# Calculated density, density of states near the Fermi level and Fermi velocity of crystals of space group F-43m

Each row of the table is one of 8 crystals of space group F-43m. The columns give the density, density of states near the Fermi level and Fermi velocity. All entries were obtained with PBE in SIESTA.

\begin{tabular}{lrrr}
\hline
crystal & density (g/cm³) & DOS within 0.2 eV of the Fermi level (states/eV per atom) & mean Fermi velocity (×10⁵ m/s) \\
\hline
Mn2NiSi & 7.12 & 0.8 & 1.308 \\
LiMgAuSn & 7.61 & 0.2 & 8.604 \\
Zn2HgSn & 9.09 & 0.4 & 11.430 \\
Li2TlAu & 9.40 & 0.3 & 10.225 \\
LuScGaAu & 9.72 & 0.6 & 3.835 \\
LuYCuOs & 11.05 & 0.5 & 5.616 \\
LuYAgOs & 11.25 & 0.5 & 5.828 \\
LuYAuOs & 13.11 & 0.5 & 6.601 \\
\hline
\end{tabular}

LuYAuOs has the highest density of the table, 13.11 g/cm³. Mn2NiSi has the lowest, 7.12 g/cm³. The densities of states near the Fermi level and the densities of these crystals appear unrelated.

The mean density is 11.80 g/cm³ for the 3 crystals that contain osmium. For the rest it is 8.59 g/cm³. The density increases at every step of the series LuYCuOs 11.05 g/cm³, LuYAgOs 11.25 g/cm³, LuYAuOs 13.11 g/cm³. Only one element is replaced, each time by the next one down its group.